Crystals that contain carbon: mean nearest-neighbour distance, formation energy and density

Listed here are 9 crystals that contain carbon with their mean nearest-neighbour distance, formation energy and density, calculated at the PBEsol level using GPAW. Unlike the other columns, the mean atomic mass was not calculated but derived from the formula of each crystal.

\begin{tabular}{lrrrr}
\hline
crystal & mean nearest-neighbour distance (Å) & formation energy (eV/atom) & mean atomic mass (u) & density (g/cm³) \\
\hline
Ge3C (P-6m2) & 2.1135 & 0.578 & 57 & 5.5 \\
Si5Ge4Sn3C4 (P3m1) & 2.1648 & 0.497 & 52 & 4.9 \\
Si2Ge3Sn2C (Pm) & 2.2238 & 0.244 & 65 & 5.1 \\
HfSi5Ge3C3 (Pm) & 2.0528 & 0.218 & 48 & 5.2 \\
Co2C (Pnnm) & 1.8840 & 0.048 & 43 & 8.1 \\
Y2C (R-3m) & 2.4499 & -0.341 & 63 & 4.7 \\
Ta3MoC4 (Pmmm) & 2.2010 & -0.480 & 86 & 13.2 \\
TiTaC2 (Fd-3m) & 2.1820 & -0.842 & 63 & 10.0 \\
Ti6C5 (C2/m) & 2.0753 & -0.914 & 32 & 4.8 \\
\hline
\end{tabular}

A higher mean atomic mass usually goes together with a larger mean nearest-neighbour distance in this table. Compared with Y2C, Ta3MoC4 has a higher mean atomic mass, 86 u against 63 u. Its mean nearest-neighbour distance, however, is smaller: 2.2010 Å for Ta3MoC4 and 2.4499 Å for Y2C. At 2.4499 Å, the mean nearest-neighbour distance of Y2C is the largest in the set. The smallest mean nearest-neighbour distance belongs to Co2C, with 1.8840 Å.